The table below lists the minimum direct gap and layer spacing of 6 sheets that contain oxygen, as calculated with rev-vdW-DF2 in Quantum ESPRESSO.

\begin{tabular}{lrrr}
\hline
crystal & form & minimum direct gap (eV) & layer spacing (Å) \\
\hline
Tl2O & 2 layers & 0.904 & 6.4692 \\
NiO2 & 2 layers & 1.310 & 4.3680 \\
MgSi2GeO6 & 2 layers & 2.121 & 6.1185 \\
Mg2H2O3 & 2 layers & 2.544 & 7.3622 \\
AgPb4ClO4 & 2 layers & 2.615 & 6.2981 \\
WO2F2 & 3 layers & 3.764 & 4.3811 \\
\hline
\end{tabular}

Knowing the minimum direct gap of a crystal in this table gave little indication of its layer spacing. The layer spacing ranged from 4.3680 Å for NiO2 to 7.3622 Å for Mg2H2O3.